### Computed maximum gap near the Fermi level, change in volume per atom and maximum atomic spin moment of point defects in crystals that contain oxygen

The table lists 9 point defects in crystals that contain oxygen. For each, the maximum gap near the Fermi level, change in volume per atom and maximum atomic spin moment come from PBEsol calculations run in VASP.

```json
[
  {"crystal": "MgO", "crystal structure": "rock salt", "defect": "Cu-doped, cell of 54 atoms", "max. gap near the Fermi level (eV)": 3.00, "change in volume (%)": 0.02, "max. spin moment of an atom (μB)": 0.598},
  {"crystal": "ZnSiO3", "crystal structure": "R32", "defect": "Cu-doped, cell of 40 atoms", "max. gap near the Fermi level (eV)": 2.23, "change in volume (%)": -0.22, "max. spin moment of an atom (μB)": 0.596},
  {"crystal": "LaB2ClO4", "crystal structure": "P-1", "defect": "N-doped, cell of 32 atoms", "max. gap near the Fermi level (eV)": 3.40, "change in volume (%)": 0.43, "max. spin moment of an atom (μB)": 0.543},
  {"crystal": "Ba2TiPbO6", "crystal structure": "Fm-3m", "defect": "16.7% N", "max. gap near the Fermi level (eV)": 0.38, "change in volume (%)": 1.97, "max. spin moment of an atom (μB)": 0.540},
  {"crystal": "ScTaO4", "crystal structure": "P2_1", "defect": "12.5% N", "max. gap near the Fermi level (eV)": 2.01, "change in volume (%)": 1.73, "max. spin moment of an atom (μB)": 0.451},
  {"crystal": "MgZnO2", "crystal structure": "Pmn2_1", "defect": "12.5% N, +1% biaxial strain in the (001) plane", "max. gap near the Fermi level (eV)": 1.10, "change in volume (%)": 0.38, "max. spin moment of an atom (μB)": 0.417},
  {"crystal": "Ba2HfTiO6", "crystal structure": "P4mm", "defect": "As-doped, cell of 30 atoms", "max. gap near the Fermi level (eV)": 1.22, "change in volume (%)": 7.79, "max. spin moment of an atom (μB)": 0.334},
  {"crystal": "WMoO6", "crystal structure": "P4/n", "defect": "4.17% N", "max. gap near the Fermi level (eV)": 0.31, "change in volume (%)": 0.66, "max. spin moment of an atom (μB)": 0.308},
  {"crystal": "YTaO4", "crystal structure": "P2/c", "defect": "As-doped, cell of 24 atoms", "max. gap near the Fermi level (eV)": 1.19, "change in volume (%)": 5.63, "max. spin moment of an atom (μB)": 0.291}
]
```

Crystals with a larger change in volume per atom mostly have a smaller maximum atomic spin moment, though not without exceptions. Ba2TiPbO6 with 16.7% N and MgZnO2 with 12.5% N go against this. The change in volume per atom of Ba2TiPbO6 with 16.7% N is larger (1.97 % against 0.38 %), but its maximum atomic spin moment is larger (0.540 μB against 0.417 μB).